**Crystals that contain oxygen: birefringence, minimum optical phonon frequency and minimum direct gap**

Values of birefringence, minimum optical phonon frequency and minimum direct gap for 11 crystals that contain oxygen are given below. They were calculated with VASP 6.6.1 at the PBEsol level.

\begin{tabular}{lrrrr}
\hline
crystal & structure & birefringence, extraordinary less ordinary index & min. optical phonon at Γ (cm⁻¹) & minimum direct gap (eV) \\
\hline
RbAlO2 & Fd-3m & 0.000 & -143.0 & 3.36 \\
HfSiO4 & P-4m2 & -0.025 & -137.9 & 2.33 \\
HfTi3O8 & I-42m & -0.340 & -88.5 & 2.54 \\
HfTiPb2O6 & I4/m & 0.018 & -63.1 & 2.30 \\
HfPbO3 & P4mm & -0.075 & -53.5 & 2.58 \\
KAlSiO4 & P31c & -0.004 & -25.8 & 4.52 \\
SrLaGaO4 & I4mm & 0.048 & 91.5 & 3.49 \\
Ca3WO6 & R-3 & -0.046 & 101.8 & 3.36 \\
LaH3O3 & P6\_3 & 0.064 & 110.1 & 3.96 \\
Mg2TiO4 & I-42d & -0.026 & 121.3 & 4.30 \\
MgGa2O4 & spinel & 0.000 & 132.6 & 3.26 \\
\hline
\end{tabular}

Knowing the minimum direct gap of a crystal here says little about its birefringence. Of the crystals listed, 3 contain titanium. Their mean birefringence is -0.116, against -0.005 for the others. LaH3O3 has the highest birefringence in the table, at 0.064. HfTi3O8 has the lowest, at -0.340.

Imaginary phonon frequencies are given as negative numbers in this table. Where one appears, the structure is not stable in this form.